Using SevenNet 0.13.0 with SevenNet-0, we computed the formation energy, density and volume per atom of 12 crystals of space group P-4m2. The table gives the values.

| crystal | formation energy (eV/atom) | density (g/cm³) | volume per atom (Å³) |
|---|---|---|---|
| ZrSi3O8 | -2.884 | 2.059 | 20.4 |
| HfGeO4 | -2.377 | 8.036 | 10.9 |
| ZrHfTi2O8 | -3.147 | 6.333 | 10.8 |
| TiSi2SnO8 | -2.497 | 2.218 | 21.9 |
| Ga2SbP | -0.228 | 4.900 | 24.8 |
| TaBiO4 | -1.987 | 9.936 | 12.6 |
| ZrTiO4 | -3.089 | 5.162 | 10.9 |
| Ga6AsP5 | -0.412 | 4.219 | 21.3 |
| Al2SbP | -0.351 | 3.464 | 24.8 |
| Zr2HfTiS8 | -1.294 | 4.605 | 20.0 |
| In2SbP | -0.122 | 5.068 | 31.3 |
| HfTiO4 | -3.206 | 7.532 | 10.7 |

The volume per atom was largest for In2SbP (31.3 Å³) and smallest for HfTiO4 (10.7 Å³). In most cases, the crystals with the higher formation energy also showed the larger volume per atom. An exception to this was found in Zr2HfTiS8 compared with TiSi2SnO8: -1.294 eV/atom against -2.497 eV/atom for the formation energy, which is higher for Zr2HfTiS8, but 20.0 Å³ against 21.9 Å³ for the volume per atom, which is smaller for Zr2HfTiS8. We split the table into the 3 crystals that contain antimony and the rest. Their mean volumes per atom were 27.0 Å³ and 15.5 Å³.